Crystals that contain silver: extinction coefficient at 589 nm and band gap

For 14 crystals that contain silver, I give the extinction coefficient at 589 nm and band gap below. These are calculated values, obtained with PBEsol as implemented in GPAW.

```
crystal	structure	extinction coefficient at 589 nm	band gap (eV)
InAgSe2	I-42d	1.30	0.000
AlAgTe2	Amm2	0.69	0.000
Mg2InAgS4	I-42m	0.24	1.621
AlAgO2	R-3m	0.00	1.507
ScAl2Ag3O6	C2/m	0.00	1.659
AlGa2Ag3S6	P31m	0.59	0.941
AlGa2Ag3S6	P31c	0.57	0.963
Mg4GaInAg2S8	Amm2	0.21	1.809
ZrZnCuAgSe4	I-4	1.30	0.822
Ag2HgSnSe2S2	C2	1.02	0.000
TaAg3	P4/mmm	3.42	0.000
CaAg2SiS4	I222	0.22	0.360
CaAgAuSiS4	C2	0.10	0.488
Ag4TeS5	I4/m	2.94	0.000
```

The extinction coefficient at 589 nm and the band gap tend to move in opposite directions in this table. Compare Mg2InAgS4 with CaAgAuSiS4: Mg2InAgS4 has the higher extinction coefficient at 589 nm (0.24 versus 0.10), but a band gap (1.621 eV) that is larger than that of CaAgAuSiS4 (0.488 eV). I cannot tell from these calculations whether all the crystals listed can be made. Some of them exist only on paper.